This page collects ionisation energy, electron affinity and minimum direct gap for 8 single layers. All values come from revPBE calculations in GPAW. A relaxation with PBE+D3(BJ) provides the crystal structures for these calculations.

```
crystal    ionisation energy (eV)  electron affinity (eV)  minimum direct gap (eV)
Hf2TiSnS8                    6.24                     5.6                     0.71
ZrSnS4                       6.43                     6.2                     0.85
HfTiN2Cl2                    6.33                     5.3                     1.06
ZrSeS                        6.40                     5.5                     1.15
ZrHf3S8                      6.29                     5.1                     1.20
WMoSe4                       5.07                     3.6                     1.52
WSe2                         4.96                     3.3                     1.67
MoS2                         5.87                     4.1                     1.77
```

Crystals with a higher ionisation energy mostly have a larger electron affinity as well. The tendency does not hold for HfTiN2Cl2 and Hf2TiSnS8. With 6.33 eV against 6.24 eV, HfTiN2Cl2 has the higher ionisation energy, yet its electron affinity (5.3 eV) is smaller than that of Hf2TiSnS8 (5.6 eV). Averaging the ionisation energy gives 6.25 eV over the 5 crystals that contain sulfur and 5.45 eV over the others.